# Table of electron affinity and band gap for films that contain lithium

For 8 films that contain lithium, the table lists electron affinity and band gap as calculated at the PBE+D3(BJ) level in CP2K. All structures used here had first been relaxed with PBE.

```
crystal	crystal structure	film	electron affinity (eV)	band gap (eV)
Li5Zn7Cu2P7(110)	–	14 Å, Cu at the surface	4.3	0.56
Li5Zn7Ag2P7(110)	–	14 Å, Ag at the surface	4.0	0.58
Li5Zn7In2P7(110)	–	14 Å, In at the surface	3.0	0.85
LiZnP(110)	–	14 Å, Li at the surface	3.0	1.19
LiAlS2(11-20)	R3m	9.5 Å	4.0	2.11
CsLiTeO4(100)	I-4	9.1 Å	4.0	2.67
LiAlO2(11-20)	R-3m	7.1 Å	2.4	3.26
LiCl(10-10)	wurtzite	13.6 Å	1.9	5.68
```

I find the largest value of band gap for LiCl(10-10), 5.68 eV, and the smallest for Li5Zn7Cu2P7(110), 0.56 eV. On the whole, the band gap falls as the electron affinity rises, though not for every pair. CsLiTeO4(100) goes against this. Its electron affinity is larger than that of Li5Zn7In2P7(110) (4.0 eV against 3.0 eV), yet its band gap is larger (2.67 eV against 0.85 eV). I find a mean band gap of 0.79 eV for the 4 crystals that contain zinc and of 3.43 eV for the remainder.